Crystals that contain silicon compared by formation energy, Debye temperature and longitudinal speed of sound

Calculated values of formation energy, Debye temperature and longitudinal speed of sound for 11 crystals that contain silicon follow. All runs used PET-OMat-S in UPET.

```json
[
  {"crystal": "ZrPt7Si5Ge3", "structure": "Pm", "formation energy (eV/atom)": -0.5685, "elastic Debye temperature (K)": 246.67, "longitudinal speed of sound (km/s)": 4.131},
  {"crystal": "ScCdSi", "structure": "P-6m2", "formation energy (eV/atom)": -0.2511, "elastic Debye temperature (K)": 264.76, "longitudinal speed of sound (km/s)": 4.424},
  {"crystal": "HfPtSi2", "structure": "Pmn2_1", "formation energy (eV/atom)": -0.6186, "elastic Debye temperature (K)": 280.28, "longitudinal speed of sound (km/s)": 4.444},
  {"crystal": "Si3GeSnC", "structure": "Cm", "formation energy (eV/atom)": 0.3618, "elastic Debye temperature (K)": 376.60, "longitudinal speed of sound (km/s)": 5.673},
  {"crystal": "Ni2PtIrSi4", "structure": "Pm", "formation energy (eV/atom)": -0.5857, "elastic Debye temperature (K)": 415.64, "longitudinal speed of sound (km/s)": 5.537},
  {"crystal": "Ca4Si5Ge3", "structure": "R3m", "formation energy (eV/atom)": -0.4058, "elastic Debye temperature (K)": 422.78, "longitudinal speed of sound (km/s)": 5.968},
  {"crystal": "CoNiSiGe", "structure": "Pmn2_1", "formation energy (eV/atom)": -0.3695, "elastic Debye temperature (K)": 436.01, "longitudinal speed of sound (km/s)": 5.914},
  {"crystal": "Ti2VSi3", "structure": "Amm2", "formation energy (eV/atom)": -0.4940, "elastic Debye temperature (K)": 548.17, "longitudinal speed of sound (km/s)": 7.282},
  {"crystal": "Zr2SiN4", "structure": "Imma", "formation energy (eV/atom)": -1.1386, "elastic Debye temperature (K)": 560.59, "longitudinal speed of sound (km/s)": 7.448},
  {"crystal": "ScVSi2", "structure": "Pmc2_1", "formation energy (eV/atom)": -0.5340, "elastic Debye temperature (K)": 593.60, "longitudinal speed of sound (km/s)": 7.583},
  {"crystal": "MnCrFe8Si2B4", "structure": "I4/m", "formation energy (eV/atom)": -0.3520, "elastic Debye temperature (K)": 633.03, "longitudinal speed of sound (km/s)": 7.075}
]
```

The Debye temperature is highest for MnCrFe8Si2B4 (633.03 K) and lowest for ZrPt7Si5Ge3 (246.67 K). As a rule, a higher longitudinal speed of sound goes with a higher Debye temperature in this table. One exception: Zr2SiN4 has a higher longitudinal speed of sound than MnCrFe8Si2B4 (7.448 km/s against 7.075 km/s), while its Debye temperature is lower (560.59 K against 633.03 K).